### Crystals that contain cobalt and their calculated mean nearest-neighbour distance, density and degree of spin polarisation near the Fermi level

In this experiment the mean nearest-neighbour distance, density and degree of spin polarisation near the Fermi level of 8 crystals that contain cobalt were computed with LAK, and VASP was used for all runs. The table collects the results.

```
crystal     structure  mean nearest-neighbour distance (Å)  density (g/cm³)  degree of spin polarisation (%)
MnCo2Si       Heusler                                2.449            7.380                            75.57
NbAlCo2       Heusler                                2.608            7.225                            96.27
Ba2CoMoO6       Fm-3m                                2.154            6.454                           100.00
CoNi2Pt          C2/m                                2.579           12.120                            65.00
Co2NiIr          P3m1                                2.528           12.236                            62.00
NbCo2Ir       Heusler                                2.648           11.705                            22.07
CoNi3      Cu3Au type                                2.512            8.706                            85.00
NbCo2Pt       Heusler                                2.667           11.540                             3.02
```

In most pairs of crystals, the one with the higher degree of spin polarisation near the Fermi level has the lower density. Compare CoNi2Pt with NbCo2Pt: although CoNi2Pt has the higher degree of spin polarisation near the Fermi level, 65.00 % as opposed to 3.02 %, its density (12.120 g/cm³) is higher than that of NbCo2Pt (11.540 g/cm³).